Using VASP with TM, the net spin moments per atom were calculated for 10 crystals of three elements, and the results are collected in the table below. The crystal structures used here had been relaxed beforehand with a different method, PBEsol. The mean atomic mass does not come from the calculations, since it is fixed by the chemical formula.

\begin{tabular}{lrrr}
\hline
crystal & structure & mean atomic mass (u) & net moment per atom (μB) \\
\hline
KGdTe2 & R-3m & 112.9 & 1.750 \\
FeNiPd2 & P4/mmm & 81.8 & 1.154 \\
Fe3Ni2Pt & Pmma & 80.0 & 1.616 \\
Mn3Ni2Pt & Pmma & 79.5 & 2.183 \\
TiCoGe & P-62m & 59.8 & 0.109 \\
MnAlGe & P4/nmm & 51.5 & 0.606 \\
VWO4 & Pmn2\_1 & 49.8 & 0.248 \\
VSnO4 & Pmn2\_1 & 38.9 & 0.167 \\
NbVO4 & Pmn2\_1 & 34.6 & 0.333 \\
TiVO4 & Pmn2\_1 & 27.1 & 0.167 \\
\hline
\end{tabular}

The net spin moment per atom and the mean atomic mass seem to follow each other: in most cases, a crystal with a larger net spin moment per atom also has a higher mean atomic mass. NbVO4 and TiCoGe go against this tendency. NbVO4 has the larger net spin moment per atom of the two (0.333 μB against 0.109 μB), but its mean atomic mass (34.6 u) is lower than that of TiCoGe (59.8 u).

A mean net spin moment per atom of 1.651 μB is found for the 3 crystals that contain nickel, while the other crystals have a mean of 0.483 μB. The net spin moment per atom ranges from 0.109 μB for TiCoGe up to 2.183 μB for Mn3Ni2Pt.